# Calculated elastic constant C44 and Debye temperature of crystals that contain gallium

This table lists the elastic constant C44 and Debye temperature of 14 crystals that contain gallium. All values were calculated with PET-OMat-S+D3(BJ) in UPET.

| crystal | structure | C44 (GPa) | elastic Debye temperature (K) |
|---|---|---|---|
| GaAuTe2 | I-42d | 26.02 | 176 |
| Ga2CdPbAs4 | I-42m | 33.38 | 226 |
| AlGaCu2Te4 | I-4 | 32.50 | 226 |
| Ga2In3Sb2As3 | R3m | 21.76 | 227 |
| Ga2InAs3 | P3m1 | 26.97 | 273 |
| Ga7Sb3As4 | R3m | 29.49 | 276 |
| Ga2InP3 | P6_3mc | 33.66 | 358 |
| SrGaGeH | P3m1 | 45.07 | 358 |
| Al2GaIn3P6 | P3m1 | 32.41 | 359 |
| Ga4InAsP4 | I-4 | 56.05 | 362 |
| Ga3InP4 | P-4m2 | 54.29 | 372 |
| Al2Ga4As3P3 | P3m1 | 35.19 | 380 |
| Al4GaAs4P | R3m | 36.20 | 388 |
| GaAlP2 | R3m | 43.26 | 472 |

A rough rule holds in this set. A higher Debye temperature tends to come with a higher elastic constant C44. Treat it as a tendency only. Here is a case that breaks the rule. Ga7Sb3As4 has a Debye temperature of 276 K, Ga2CdPbAs4 one of 226 K. So the Debye temperature is higher for Ga7Sb3As4. Its elastic constant C44 is 29.49 GPa, though, and that is lower than 33.38 GPa for Ga2CdPbAs4.

For Ga4InAsP4 the elastic constant C44 is 56.05 GPa. No crystal in the table goes above that. For Ga2In3Sb2As3 it is 21.76 GPa, and none goes below. Take Al2GaIn3P6 and Ga4InAsP4. By Debye temperature they are almost twins, at 359 K and 362 K. By elastic constant C44 they differ clearly, at 32.41 GPa and 56.05 GPa.